# Sheets that contain bromine: band gap, electron affinity and ionisation energy

Listed below are 21 sheets that contain bromine with their band gap, electron affinity and ionisation energy. These are calculated values, obtained with HSE06@PBE in GPAW. The crystal structures had been relaxed beforehand with PBE+D3(BJ).

```
crystal	form	band gap (eV)	electron affinity (eV)	ionisation energy (eV)
MgBr2	single layer	6.03	2.09	8.124
AlBr3	2 layers	5.02	2.76	7.776
YBr3	2 layers	5.24	2.99	8.230
Mg2SnBr6	2 layers	3.59	3.19	6.780
NbSeSBr2	single layer	2.33	3.23	5.562
AuBr	5 layers	2.39	3.38	5.776
ZnCdBr4	2 layers	4.21	3.62	7.829
CaCdBr4	2 layers	4.36	3.79	8.147
SbBr3	single layer	3.21	3.94	7.145
BiBr3	2 layers	3.63	4.01	7.641
Nb3Br8	2 layers	0.30	4.01	4.314
NbIBrO	2 layers	1.60	4.20	5.802
LiBiBr4	single layer	3.34	4.20	7.540
InBr3	2 layers	3.81	4.25	8.065
GaAgBr4	single layer	2.62	4.41	7.029
InBrO	single layer	3.46	4.52	7.980
Bi2BrClO2	2 layers	3.34	4.59	7.929
Re3Te2Se2Br	2 layers	1.29	4.76	6.056
In2PBr	single layer	0.64	5.15	5.785
NbInP2Br2	single layer	0.84	5.15	5.995
ZnGeBr6	single layer	2.48	5.27	7.753
```

Crystals with a larger band gap tend, on the whole, to have a higher ionisation energy as well. This does not hold for Mg2SnBr6 and ZnGeBr6. The band gap of Mg2SnBr6 is larger, at 3.59 eV against 2.48 eV, but its ionisation energy is lower, at 6.780 eV against 7.753 eV.

The mean band gap is 1.27 eV for the 4 crystals that contain niobium, against 3.45 eV for the rest. The largest band gap belongs to MgBr2 (6.03 eV), and the smallest band gap to Nb3Br8 (0.30 eV).